Using SevenNet-l3i5 in SevenNet 0.13.0, we calculated the Young's modulus, minimum optical phonon frequency, formation energy and transverse speed of sound of 9 crystals that contain platinum, which the table below summarizes.

| crystal | Young's modulus (GPa) | min. optical phonon at Γ (cm⁻¹) | formation energy (eV/atom) | transverse speed of sound (km/s) |
|---|---|---|---|---|
| Al4CoNiPt2 (Pm) | 136.08 | 83.77 | −0.81 | 2.291 |
| Pd2PtRuSi4 (Pm) | 124.80 | 62.10 | −0.61 | 2.278 |
| MnFe2Pd5Pt4 (Pmmm) | 203.38 | 61.64 | −0.19 | 2.373 |
| Pd2PtIrSi4 (Pm) | 104.96 | 32.46 | −0.63 | 1.956 |
| Mn3Co2Pt5 (P2/m) | 192.30 | 38.29 | −0.25 | 2.220 |
| Ta2Al3Pt (P6_3/mmc) | 144.16 | 61.84 | −0.59 | 2.165 |
| Fe2CoPt (Pmmm) | 235.57 | 106.70 | −0.19 | 2.681 |
| Mn3Ni7PdPt (Pmmm) | 181.77 | 78.01 | −0.11 | 2.614 |
| VCo2PtSi2 (P2_1/m) | 162.88 | 67.37 | −0.60 | 2.511 |

Where the formation energy is higher, the Young's modulus is usually higher too. The trend does not hold for Mn3Ni7PdPt and MnFe2Pd5Pt4. Although the formation energy of Mn3Ni7PdPt is higher (−0.11 eV/atom compared with −0.19 eV/atom), its Young's modulus is lower, at 181.77 GPa against 203.38 GPa. Some of these crystals exist only on paper, and calculations of this kind cannot show whether all of them can be made.